The table below lists the change in volume per atom and distance to the site's neighbours of 18 point defects in crystals that contain carbon, as calculated with r2SCAN in GPAW.

```
crystal    crystal structure                                                               defect  change in volume (%)  mean distance to neighbours (Å)
WSiC2                   P3m1                                            P-doped, cell of 32 atoms                 3.043                             2.21
GeSn4C3                P-43m                                                               25% Ga                −5.537                             2.19
Ti2W2SiC3              P-3m1                                                             8.33% Nb                 0.297                             2.21
HfTaC2                  R-3m                                           Nb-doped, cell of 28 atoms                 0.086                             2.26
Si7C                   P-4m2                                            P-doped, cell of 32 atoms                 3.091                             2.39
Ta3AlC2             P6_3/mmc                                                              16.7% W                −0.878                             2.18
Zr2SnC              P6_3/mmc                                                               25% Ga                −1.540                             3.17
TaNb2CN2                Imm2                      25% Hf, +1.5% biaxial strain in the (001) plane                −0.022                             2.26
SiC                   P6_3mc                                                               25% As                18.284                             2.33
Ti3AlC                 Pm-3m                                                               25% Pb                 1.625                             3.00
HfTa3C4                Pm-3m                                            P-doped, cell of 32 atoms                 2.899                             2.43
Nb4AlRuC2              P-3m1                                                                25% B                 0.857                             2.24
NbSiC2                P6_3mc                                            P-doped, cell of 32 atoms                 2.965                             2.27
Ge4SnC                  P3m1                                           In-doped, cell of 24 atoms                −0.650                             2.57
HfTiC2                  R-3m                                            P-doped, cell of 28 atoms                 3.273                             2.41
Si3C                   P-4m2  As-doped, +1.2% biaxial strain in the (001) plane, cell of 32 atoms                 0.040                             2.12
Al3InC3                P-6m2                                                             16.7% Sn                 3.974                             2.16
Ti2InC              P6_3/mmc                                                               25% Ag                −1.434                             3.03
```

The distance to the site's neighbours ranges from 2.12 Å for As-doped Si3C to 3.17 Å for Zr2SnC with 25% Ga. Knowing the change in volume per atom of a crystal in this table tells us little about its distance to the site's neighbours. Averaged over the 4 crystals that contain titanium, the distance to the site's neighbours is 2.66 Å. Over the remaining crystals it is 2.34 Å.